For 9 crystals of space group P4mm, we collect here the formation energy, volume per atom and maximum atomic spin moment as calculated with PBE using VASP 6.6.1. The mean atomic mass in the table requires no calculation, since it follows from the formula.

```
crystal     formation energy (eV/atom)  mean atomic mass (u)  volume per atom (Å³)  max. spin moment of an atom (μB)
MnInNiAg                          0.14                  84.1                  16.2                               3.7
MnGaNiAg                         -0.02                  72.8                  14.1                               3.2
MnFeNi9Pt                        -0.08                  69.5                  11.6                               3.4
MnAlNiAg                         -0.11                  62.1                  14.0                               3.1
MnNi3Pt4                         -0.14                 126.4                  13.7                               3.6
Fe4AsP                           -0.24                  54.9                  12.1                               2.2
Hf2NbVGa12                       -0.26                  83.6                  16.5                               1.2
La2Al6NiPd                       -0.63                  60.5                  20.0                               0.0
ZnCuSn2O4                        -1.09                  53.8                  16.4                               0.1
```

The largest maximum atomic spin moment in the table belongs to MnInNiAg (3.7 μB), and the smallest to La2Al6NiPd (0.0 μB). The formation energy and the maximum atomic spin moment tend to rise together, with a higher formation energy generally accompanied by a larger maximum atomic spin moment.

MnGaNiAg does not fit this tendency: its formation energy is higher than that of MnNi3Pt4 (-0.02 eV/atom against -0.14 eV/atom), yet its maximum atomic spin moment is smaller (3.2 μB against 3.6 μB). When a single element is replaced by the next heavier member of its group, the maximum atomic spin moment increases each time (MnAlNiAg 3.1 μB, MnGaNiAg 3.2 μB, MnInNiAg 3.7 μB). Of the crystals in the table, 5 contain manganese. Their mean maximum atomic spin moment is 3.4 μB, against 0.9 μB for the others.